For 12 crystals of two elements, the volume per atom and density were calculated at the PBE level using the unnamed code. The results are collected in the following table. The mean atomic mass column is derived from the formula of each crystal, not calculated.

```
crystal            volume per atom (Å³)  mean atomic mass (u)  density (g/cm³)
WS (Cmcm)                         19.80                 108.0             9.05
FeCo (CsCl type)                  11.51                  57.4             8.28
In3Sb (I4/mmm)                    28.14                 116.6             6.88
In6O (R-3)                        24.39                 100.7             6.86
TiNi (WC type)                    14.98                  53.3             5.91
CdH6 (F-43m)                       7.85                  16.9             3.58
Sr2C (rutile)                     30.31                  62.4             3.42
Sc3Cl2 (P-3m1)                    23.24                  41.2             2.94
Na2Sb (P4/mmm)                    33.74                  55.9             2.75
K3Rh (Cu3Au type)                 37.18                  55.1             2.46
Al4O (P6/mmm)                     18.88                  24.8             2.18
LiH (zinc blende)                  9.83                   4.0             0.67
```

A higher density mostly goes with a higher mean atomic mass in this table. The trend does not hold for every pair. CdH6 has the higher density (3.58 g/cm³ against 2.46 g/cm³), yet its mean atomic mass is lower than that of K3Rh (16.9 u against 55.1 u). The volume per atom of K3Rh is 37.18 Å³, that of CdH6 is 7.85 Å³. This difference outweighs the heavier atoms of K3Rh, and so K3Rh is less dense than CdH6. Another counterexample follows from the values for FeCo and In6O. The density is 8.28 g/cm³ for FeCo and 6.86 g/cm³ for In6O, and the mean atomic mass is 57.4 u for FeCo and 100.7 u for In6O, so FeCo has the higher density but its mean atomic mass is lower. Why is In6O less dense than FeCo despite its heavier atoms? Its atoms take up more room (24.39 Å³ against 11.51 Å³), and density is mean atomic mass over volume per atom. At one end of the density range stands WS with 9.05 g/cm³. At the other end stands LiH with 0.67 g/cm³.